The values in this table come from r2SCAN+D3(BJ) calculations in the unnamed code and cover the volume per atom, elastic constant C11 and Young's modulus of 11 crystals of space group P3m1.

| crystal | volume per atom (Å³) | C11 (GPa) | Young's modulus (GPa) |
|---|---|---|---|
| In4TeSeS2 | 29.40 | 70.6 | 38.8 |
| Zn2Cd4TeS5 | 24.50 | 93.9 | 53.1 |
| Ga4Se3S | 23.81 | 107.8 | 50.3 |
| GeSnSe2S2 | 22.95 | 128.1 | 53.8 |
| W4TeS7 | 18.77 | 243.1 | 105.5 |
| Mo4TeS7 | 18.70 | 218.8 | 97.3 |
| ScInN2 | 14.78 | 234.4 | 133.8 |
| ScGaN2 | 12.75 | 270.7 | 166.0 |
| YScInN3 | 12.72 | 369.2 | 285.9 |
| YScGaN3 | 11.63 | 360.3 | 230.0 |
| YScAlN3 | 11.27 | 383.5 | 317.0 |

In general, the Young's modulus falls as the volume per atom rises, although not in every case. Counter to this tendency, the Young's modulus of Zn2Cd4TeS5 (53.1 GPa) is higher than that of Ga4Se3S (50.3 GPa), even though the volume per atom of Zn2Cd4TeS5 is larger (24.50 Å³ vs 23.81 Å³). The largest volume per atom belongs to In4TeSeS2 (29.40 Å³), the smallest to YScAlN3 (11.27 Å³).